## Calculated maximum atomic spin moments for crystals of four elements

We ran vdW-DF-cx calculations in SIESTA 5.4.2 for 14 crystals of four elements, and the table gives their maximum atomic spin moments. Before these calculations, the structures were relaxed with PBE. The mean atomic mass is not a result of the calculations. It follows directly from the formula.

```
crystal     structure  max. spin moment of an atom (μB)  mean atomic mass (u)
HfVAsP           Imm2                             0.367                    84
KLaRu2Se6      P4/mmm                             0.651                    85
RuSnPb2O6        Pmm2                             0.859                    73
V4W4Si3Sn       P-43m                             0.976                    95
SrRu2PbO6       I-42m                             1.003                    59
V4Ni4Si3Sn      P-43m                             1.160                    53
Tl2FePb2O6     I4/mmm                             2.713                    89
Cr4GaCuS8       F-43m                             2.997                    43
Cr4AlCuS8       F-43m                             3.024                    40
MnFe2CoNi8       P4mm                             3.122                    58
ZnFeSeS            Cm                             3.170                    58
Cr4FeCuS8       F-43m                             3.171                    42
BaMnSbF        P4/nmm                             3.810                    83
BaMnPbSb         Imm2                             3.861                   130
```

No crystal here exceeds the maximum atomic spin moment of BaMnPbSb, which is 3.861 μB, and none falls below that of HfVAsP, which is 0.367 μB. We see no clear relation between the maximum atomic spin moment and the mean atomic mass here.

A close match in maximum atomic spin moment does not mean a close mean atomic mass: BaMnSbF (3.810 μB, 83 u) and BaMnPbSb (3.861 μB, 130 u) show this. A mean maximum atomic spin moment of 3.598 μB holds for the 3 crystals that contain manganese, compared with 1.826 μB for the others.